For 15 crystals of space group Imm2, we calculated the volume per atom, density and minimum direct gap. The calculations used r2SCAN+rVV10 and were carried out in VASP. The calculations did not produce the mean atomic mass. It follows from the formula of each crystal.

| crystal | volume per atom (Å³) | density (g/cm³) | minimum direct gap (eV) | mean atomic mass (u) |
|---|---|---|---|---|
| SiC | 11.241 | 2.962 | 1.894 | 20.0 |
| Ga3Sb2P | 25.416 | 5.267 | 0.526 | 80.6 |
| SiGe3 | 21.829 | 4.678 | 0.359 | 61.5 |
| Mo2Te3S | 24.092 | 6.970 | 0.727 | 101.1 |
| YScInN3 | 12.881 | 6.246 | 1.965 | 48.5 |
| Si11Ge3 | 20.554 | 3.040 | 0.628 | 37.6 |
| GeC3 | 8.730 | 5.167 | 0.868 | 27.2 |
| Al2GaP3 | 20.292 | 2.954 | 2.169 | 36.1 |
| Al2GaAs3 | 22.677 | 4.253 | 2.007 | 58.1 |
| YScAlN3 | 11.563 | 4.856 | 1.520 | 33.8 |
| W3MoS8 | 18.063 | 6.925 | 1.727 | 75.3 |
| Ga2InSbP2 | 24.286 | 4.991 | 0.451 | 73.0 |
| WMo3Te6S2 | 24.101 | 7.472 | 0.644 | 108.5 |
| YScGaN3 | 11.914 | 5.705 | 2.019 | 40.9 |
| WMo3S8 | 18.086 | 5.571 | 1.668 | 60.7 |

There is a clear tendency here. The volume per atom is usually larger when the mean atomic mass is higher. W3MoS8 and Al2GaAs3 go against this tendency. W3MoS8 has the higher mean atomic mass, 75.3 u against 58.1 u. Yet its volume per atom is smaller, 18.063 Å³ against 22.677 Å³. The series YScAlN3 11.563 Å³, YScGaN3 11.914 Å³, YScInN3 12.881 Å³ swaps one element for the next one down its group. Each swap raises the volume per atom.